## Worked example: the degree of spin polarisation near the Fermi level, density of states near the Fermi level and maximum atomic spin moment of crystals that contain rhodium

The following table gives calculated values for the degree of spin polarisation near the Fermi level, density of states near the Fermi level and maximum atomic spin moment of 15 crystals that contain rhodium. The calculations were carried out in VASP with r2SCAN. Before these calculations were made, the structures were relaxed with PBE.

```
crystal              degree of spin polarisation (%)  DOS within 0.2 eV of the Fermi level (states/eV per atom)  max. spin moment of an atom (μB)
Co2Rh (CdI2 type)                              68.32                                                       1.05                              2.03
CuRh (CsCl type)                               65.71                                                       0.76                              1.01
Al3CoPtRh (P4mm)                               25.40                                                       0.30                              1.06
LiRhF6 (R-3)                                  100.00                                                       0.77                              1.24
Mn3Al3Rh2 (P-6m2)                              80.17                                                       0.26                              3.87
CoRhRu (Imm2)                                  10.98                                                       1.19                              1.83
CuRh (Pmma)                                    45.43                                                       0.86                              0.85
CoRh (P3m1)                                    27.07                                                       1.07                              2.08
FeNi2Rh (P3m1)                                 68.17                                                       1.07                              3.01
MnCd2Rh (Heusler)                              24.21                                                       0.59                              4.11
CoRh (CsCl type)                               75.47                                                       0.66                              2.28
Al4CoRhIr2 (P4/mmm)                            34.35                                                       0.18                              0.94
CeIn5Rh (P4/mmm)                               29.26                                                       0.49                              0.93
Co3Rh (R-3m)                                   67.57                                                       0.94                              2.01
Co3Rh (Cu3Au type)                             62.87                                                       0.78                              2.06
```

Among these crystals, the maximum atomic spin moment is largest for MnCd2Rh and smallest for CuRh (Pmma), with values of 4.11 μB and 0.85 μB respectively. Knowing the degree of spin polarisation near the Fermi level of a crystal in this table does not allow a reliable guess at its maximum atomic spin moment.